**Calculated values for crystals of space group P-4m2, volume per atom, density of states near the Fermi level and band gap**

For 12 crystals of space group P-4m2 we calculated the volume per atom, density of states near the Fermi level and band gap with r2SCAN, using VASP. The results are collected in the table below. Unlike the other columns, the mean atomic mass needs no calculation, since the formula alone determines it.

| crystal | volume per atom (Å³) | DOS within 0.2 eV of the Fermi level (states/eV per atom) | mean atomic mass (u) | band gap (eV) |
|---|---|---|---|---|
| Zn3Ni3Au2 | 13.248 | 0.4 | 95.77 | 0.00 |
| La3Zr3In2C2 | 23.393 | 0.5 | 94.41 | 0.00 |
| AlInSb2N4 | 15.518 | 0.3 | 55.17 | 0.00 |
| SnPb3 | 40.303 | 0.2 | 185.08 | 0.00 |
| ZnCuS2 | 18.390 | 0.6 | 48.26 | 0.00 |
| La2ZnAgSb4 | 26.680 | 0.2 | 117.26 | 0.00 |
| GeSn2Pb | 33.462 | 0.1 | 129.31 | 0.00 |
| Pt2IN | 18.860 | 0.4 | 132.77 | 0.00 |
| BSbN2 | 10.373 | 0.5 | 40.15 | 0.00 |
| Mg2Fe3Co3C2 | 11.293 | 0.6 | 41.70 | 0.00 |
| AgBi3As2Te2 | 36.431 | 0.3 | 142.48 | 0.00 |
| MnFeNi3Pd3 | 12.910 | 0.5 | 75.77 | 0.00 |

- The largest volume per atom in the table belongs to SnPb3, and the smallest volume per atom belongs to BSbN2.
- The table shows a positive tendency between volume per atom and mean atomic mass. A larger volume per atom mostly comes with a higher mean atomic mass.
- ZnCuS2 and Zn3Ni3Au2 go against this tendency. The volume per atom of ZnCuS2 (18.390 Å³) is larger than that of Zn3Ni3Au2 (13.248 Å³), yet its mean atomic mass (48.26 u) is lower than the mean atomic mass of Zn3Ni3Au2 (95.77 u).